### Crystals of four elements: band gaps

Here we collect the band gaps of 11 crystals of four elements. The values come from calculations with G0W0@PBE, run in VASP. A separate relaxation with r2SCAN+D3(BJ) gave the crystal structures used here. The formula alone gives the mean atomic mass. No calculation is needed for it.

```
crystal	structure	mean atomic mass (u)	band gap (eV)
W3MoTe2Se6	Pm	114.71	1.11
W3MoTe2Se6	Pmm2	114.71	1.25
Bi2S2ICl	Pmn2_1	107.40	2.60
WMoSe3S	Pm	91.46	1.22
W3MoTe2S6	Pm	91.25	1.00
ZrHf2Se3S3	P3m1	86.81	0.90
ZrHfSe2S2	P3m1	81.96	1.38
WMoSeS3	Cm	75.82	1.37
PtSn3Se2S6	Cm	75.13	1.27
WMo3Se2S6	Pm	68.50	1.26
ZrSnSeS3	P3m1	64.18	1.23
```

The band gap is largest for Bi2S2ICl, at 2.60 eV. It is smallest for ZrHf2Se3S3, at 0.90 eV. We find no clear link between the mean atomic mass and the band gap here.